The table lists the Fermi velocity, bulk modulus and elastic constant C44 of 6 crystals of the Cu3Au type that contain scandium, calculated with PBEsol in VASP.

```
crystal  mean Fermi velocity (×10⁵ m/s)  bulk modulus (GPa)  C44 (GPa)
Sc3Zn                               1.8                64.2         44
ScNi3                               2.2               165.1        100
ScPt3                               3.9               228.9        134
ScIr3                               4.0               274.1        185
Mg3Sc                               4.3                45.3         45
ScGa3                               6.9                83.6         42
```

No clear relation between elastic constant C44 and Fermi velocity emerges from the table.